### Table of Young's modulus and longitudinal speed of sound for crystals that contain gallium

What follows are calculated Young's modulus and longitudinal speed of sound for 14 crystals that contain gallium. I did the calculations in SevenNet 0.13.0 at the SevenNet-l3i5 level.

| crystal | structure | Young's modulus (GPa) | longitudinal speed of sound (km/s) |
|---|---|---|---|
| K8NbGaO8 | C2/m | 23 | 3.6 |
| AlGa2Cd3Bi3Te3 | Cm | 31 | 2.9 |
| BaSr5GaBiO2 | P4/mmm | 41 | 3.1 |
| AlGaIn2S5O | Cm | 57 | 4.7 |
| Ga4Sb2AsP | Pm | 67 | 4.1 |
| AlGa4SbAs3P | Cm | 78 | 4.6 |
| GaW4Se8 | F-43m | 81 | 3.7 |
| GaInAg2O4 | P2/m | 91 | 4.8 |
| Ga5AsP4 | Cm | 95 | 5.3 |
| Y2VGaO7 | Cm | 99 | 6.2 |
| Li4AlGa3O8 | P1 | 119 | 6.3 |
| Ga3WMo2O12 | C2/m | 199 | 6.6 |
| Al2Ga2GeO8 | C2/m | 217 | 7.6 |
| GaAlN2 | P4/mmm | 314 | 8.5 |

I get the highest Young's modulus for GaAlN2 (314 GPa) and the lowest Young's modulus for K8NbGaO8 (23 GPa). I see a general trend: a higher longitudinal speed of sound usually comes with a higher Young's modulus. I'd point out AlGaIn2S5O and GaW4Se8 as a counterexample. AlGaIn2S5O has a longitudinal speed of sound of 4.7 km/s and GaW4Se8 one of 3.7 km/s, while their Young's moduli are 57 GPa and 81 GPa, so the Young's modulus of AlGaIn2S5O is lower.